Point defects in crystals that contain mercury: calculated distance to the site's neighbours and change in volume per atom

Using PET-OMat-S+D3(BJ) calculations run in UPET, the distance to the site's neighbours and change in volume per atom were determined for 10 point defects in crystals that contain mercury. The results are shown below.

| crystal | crystal structure | defect | mean distance to neighbours (Å) | change in volume (%) |
|---|---|---|---|---|
| Hg2SiO4 | Fddd | Al-doped, cell of 28 atoms | 1.7788 | −0.85 |
| HgO | Pnma | 25% Bi | 2.2418 | −4.84 |
| Be3HgS4 | Cm | 8.33% Ga | 2.3047 | 1.70 |
| Zn3CdHgS5 | R3m | 11.1% Ga | 2.3508 | 1.06 |
| MgHgF4 | Cmmm | S-doped, −0.8% biaxial strain in the (100) plane, cell of 24 atoms | 2.3727 | 1.21 |
| Zn3HgTe4 | Amm2 | 6.25% Sb | 2.6285 | −0.02 |
| Cd3HgSeS3 | P3m1 | 16.7% In | 2.6565 | 1.92 |
| Zn2Cd2HgS5 | R3m | 6.67% Bi | 2.6623 | 3.45 |
| KHgAs | P6_3/mmc | 5.56% Sn | 2.7166 | 0.74 |
| CdHgS2 | P3m1 | 25% Br | 2.9263 | 11.39 |

At 2.9263 Å, the distance to the site's neighbours of CdHgS2 with 25% Br is largest among these crystals, and at 1.7788 Å, that of Al-doped Hg2SiO4 is smallest. Sorting the crystals by distance to the site's neighbours reveals a general tendency for the change in volume per atom to be larger where the distance to the site's neighbours is larger. A counterexample is provided by Zn3HgTe4 with 6.25% Sb, whose distance to the site's neighbours of 2.6285 Å is larger than the 2.3047 Å of Be3HgS4 with 8.33% Ga, while its change in volume per atom of −0.02 % is smaller than that of Be3HgS4 with 8.33% Ga, which is 1.70 %. A further exception is found in KHgAs with 5.56% Sn and S-doped MgHgF4. With 2.7166 Å, KHgAs with 5.56% Sn has a larger distance to the site's neighbours than S-doped MgHgF4, which has 2.3727 Å, but the change in volume per atom of KHgAs with 5.56% Sn, 0.74 %, is smaller than the 1.21 % of S-doped MgHgF4. Taking the 4 crystals that contain cadmium as one group, their mean distance to the site's neighbours comes to 2.6490 Å, against 2.3405 Å for all other crystals in the table.